### Computed work function and surface energy of selected films with (010) faces

For 7 films with (010) faces, the work function and surface energy were calculated with PBEsol using the unnamed code, and the results are collected in the table below.

| crystal | crystal structure | film | work function (eV) | surface energy (J/m²) |
|---|---|---|---|---|
| Ge2BiSbTe5(010) | Cm | 9.1 Å | 4.613 | 0.267 |
| InS(010) | Pnnm | 21.4 Å | 4.377 | 0.781 |
| Pt2TeSe2S(010) | Cm | 5.7 Å | 5.266 | 0.942 |
| WMoSi3Ge(010) | Amm2 | 9.1 Å | 4.377 | 2.325 |
| CoPt2Rh(010) | C2/m | 8.1 Å | 5.049 | 2.454 |
| WMo(010) | Imma | 4.4 Å | 4.552 | 3.225 |
| W4Mo(010) | Fmmm | 4.5 Å | 4.657 | 3.360 |

Of the crystals in the table, W4Mo(010) has the highest surface energy (3.360 J/m²) and Ge2BiSbTe5(010) the lowest surface energy (0.267 J/m²). Knowing the surface energy of a crystal in this table tells us little about its work function.